**Computed Young's modulus, elastic constant C13 and maximum zone-centre phonon frequency without LO shift of crystals of space group P4/mmm**

For 6 crystals of space group P4/mmm, the Young's modulus, elastic constant C13 and maximum zone-centre phonon frequency without LO shift were calculated at the PET-OMat-S level in UPET 0.3.1. The results are tabulated below.

```
crystal    Young's modulus (GPa)  C13 (GPa)  max. phonon at Γ, no LO shift (cm⁻¹)
Fe4CoNi5                     221        139                                 282.8
Ti3AlRu2                     183        130                                 328.7
Al3Ga2Ni5                    161        136                                 346.9
SrMnNO2                      158         64                                 554.4
MnFeNi2                      128        123                                 268.9
Mg6Zn2CN                     107         41                                 587.1
```

The Young's modulus ranged from 107 GPa for Mg6Zn2CN to 221 GPa for Fe4CoNi5. Crystals with a higher Young's modulus generally had a higher elastic constant C13 as well. The trend did not hold for Ti3AlRu2 compared with Al3Ga2Ni5. Although Ti3AlRu2 had the higher Young's modulus (183 GPa versus 161 GPa), its elastic constant C13 (130 GPa) was lower than that of Al3Ga2Ni5 (136 GPa). Similar Young's modulus did not mean similar elastic constant C13 here: Al3Ga2Ni5 and SrMnNO2 had 161 GPa and 158 GPa, but 136 GPa and 64 GPa.